We have now calculated the density and volume per atom for 17 crystals of space group P-6m2 that contain nitrogen, using PBEsol in VASP, and the results are collected in the table. The mean atomic mass is not a calculated result. It follows directly from the formula.

| crystal | density (g/cm³) | volume per atom (Å³) | mean atomic mass (u) |
|---|---|---|---|
| MgTiAl2N4 | 3.5 | 10.81 | 22.77 |
| Sc7GaN8 | 4.0 | 12.94 | 31.03 |
| Mg2CrMoN4 | 5.8 | 9.05 | 31.57 |
| Y5AlN6 | 4.9 | 15.82 | 46.30 |
| YNbSN2 | 5.5 | 14.53 | 48.38 |
| NbMo2N3 | 9.0 | 10.06 | 54.47 |
| Cr3W2N5 | 11.1 | 8.87 | 59.37 |
| TaCrMo2N4 | 10.4 | 9.57 | 60.11 |
| TaNb4N5 | 9.7 | 10.65 | 62.26 |
| Zr2HfN3 | 9.6 | 11.65 | 67.16 |
| HfMo2N3 | 11.0 | 10.39 | 68.74 |
| TiWSN | 9.4 | 12.22 | 69.44 |
| CrW2MoN4 | 12.5 | 9.52 | 71.46 |
| HfRuN2 | 12.0 | 10.63 | 76.89 |
| Hf2TaN3 | 14.3 | 11.26 | 96.66 |
| HfTa2N3 | 14.7 | 10.97 | 97.07 |
| Ta3CN2 | 14.8 | 10.92 | 97.15 |

At the top end of the density column is Ta3CN2 (14.8 g/cm³), and at the bottom end is MgTiAl2N4 (3.5 g/cm³). On the whole, the density follows the mean atomic mass upward, although some crystals may not fit the trend. The trend does not hold for TiWSN compared with Cr3W2N5. With 69.44 u against 59.37 u, TiWSN has the higher mean atomic mass, but its density of 9.4 g/cm³ is lower than that of Cr3W2N5, which is 11.1 g/cm³. The lower density of TiWSN comes entirely from how much space its atoms need. Its volume per atom is 12.22 Å³, against 8.87 Å³ for Cr3W2N5, which outweighs the heavier atoms of TiWSN.